Calculated band gap and formation energy of crystals of space group C2 that contain selenium

The table below lists the band gap and formation energy of 10 crystals of space group C2 that contain selenium, as calculated with PBEsol in GPAW.

```
crystal,band gap (eV),formation energy (eV/atom)
Al3GaTe2Se2,0.0,-0.232
ZnAl2Te2Se2,1.4,-0.580
ZnCd5Se6,0.0,-0.484
ZnIn4CdSe8,0.8,-0.542
ZnGa4CdSe8,1.0,-0.589
Sc4ZnCdSe8,1.8,-1.132
CdSn2TeSe2,0.0,-0.371
ZnIn2Te2Se2,0.6,-0.430
Al2GaInTe2Se2,0.0,-0.320
ZnGa2Te2Se2,0.8,-0.463
```

In general, the formation energy is lower where the band gap is larger. This does not hold for ZnIn2Te2Se2 compared with ZnCd5Se6. With a larger band gap, 0.6 eV versus 0.0 eV, ZnIn2Te2Se2 nonetheless has a higher formation energy, -0.430 eV/atom versus -0.484 eV/atom. In ZnAl2Te2Se2 1.4 eV, ZnGa2Te2Se2 0.8 eV, ZnIn2Te2Se2 0.6 eV, where one element is exchanged for successive members of the same group, the band gap drops from each compound to the next. The mean band gap is 0.9 eV among the 7 crystals that contain zinc and 0.0 eV among those that do not.